The following table holds 14 crystals of four elements together with their Debye temperature, elastic constant C12, elastic constant C13 and longitudinal speed of sound, all calculated by me with PET-OMat-S in UPET.

```
crystal             elastic Debye temperature (K)  C12 (GPa)  C13 (GPa)  longitudinal speed of sound (km/s)
Cs2MoBr3Cl3 (R3m)                           105.7          6       5.05                                 2.0
MnCd4Te4Se (R3m)                            163.6         29      23.96                                 3.2
Mg3Zn2CdSe6 (P3m1)                          234.6         37      30.58                                 4.1
Cd2SnTe2Se (P-3m1)                          192.6         33      33.75                                 3.3
MgZnCd2S4 (P3m1)                            263.2         44      38.68                                 4.6
ScZnAsSe (R3m)                              194.1         38      40.32                                 4.0
MgSnPbS3 (P3m1)                             270.1         36      45.05                                 4.3
Zn2AuIrGe2 (R3m)                            166.2         85      78.96                                 3.4
MgCd3Cu2O6 (P31m)                           251.5         82      79.67                                 4.6
BaZrFe2O6 (P4/mmm)                          438.9        124      82.13                                 6.1
ScAl2In3N6 (P31m)                           501.1        104      85.60                                 6.7
TiCoPd3Si10 (R3m)                           381.5         93      96.54                                 6.0
Al4NiRhRu2 (R-3m)                           536.5        114     109.11                                 6.7
TiNiRuW (P4mm)                              357.1        190     166.55                                 5.2
```

Among these crystals, the elastic constant C12 of TiNiRuW is highest, at 190 GPa, while that of Cs2MoBr3Cl3 is lowest, at 6 GPa. Crystals with a higher elastic constant C13 mostly have a higher elastic constant C12 as well. The tendency does not hold for MgSnPbS3 and MgZnCd2S4: although the elastic constant C13 of MgSnPbS3 (45.05 GPa) is higher than that of MgZnCd2S4 (38.68 GPa), the elastic constant C12 of MgSnPbS3 (36 GPa) is lower than that of MgZnCd2S4 (44 GPa). The mean elastic constant C12 is 34 GPa among the 4 crystals that contain selenium and 88 GPa among the others.